Minimum direct gap, electron affinity and ionisation energy of films with (110) faces

This table holds calculated minimum direct gap, electron affinity and ionisation energy for 6 films with (110) faces. The method was PBE+D3, and the program GPAW 26.7.0. The crystal structures had been relaxed beforehand with a different method, LDA.

```json
[
  {"crystal": "BP(110)", "crystal structure": "–", "film": "8 Å, P at the surface", "minimum direct gap (eV)": 1.082, "electron affinity (eV)": 5.2, "ionisation energy (eV)": 5.6},
  {"crystal": "B5As2P3(110)", "crystal structure": "–", "film": "8 Å, As at the surface", "minimum direct gap (eV)": 1.335, "electron affinity (eV)": 4.8, "ionisation energy (eV)": 5.2},
  {"crystal": "B5P3N2(110)", "crystal structure": "–", "film": "8 Å, N at the surface", "minimum direct gap (eV)": 0.889, "electron affinity (eV)": 4.5, "ionisation energy (eV)": 5.0},
  {"crystal": "InP(110)", "crystal structure": "zinc blende", "film": "8.2 Å", "minimum direct gap (eV)": 1.487, "electron affinity (eV)": 3.8, "ionisation energy (eV)": 5.1},
  {"crystal": "InAs(110)", "crystal structure": "zinc blende", "film": "4.3 Å", "minimum direct gap (eV)": 1.593, "electron affinity (eV)": 3.5, "ionisation energy (eV)": 5.0},
  {"crystal": "LiSi2N3(110)", "crystal structure": "Cmc2_1", "film": "9.1 Å", "minimum direct gap (eV)": 3.837, "electron affinity (eV)": 1.8, "ionisation energy (eV)": 5.5}
]
```

The data indicate that a smaller electron affinity is usually found alongside a larger minimum direct gap. An exception is found in BP(110) and B5P3N2(110): the minimum direct gap of BP(110) is larger (1.082 eV against 0.889 eV), but its electron affinity of 5.2 eV is larger than the 4.5 eV of B5P3N2(110). The largest electron affinity in the table is that of BP(110), at 5.2 eV, and the smallest is that of LiSi2N3(110), at 1.8 eV.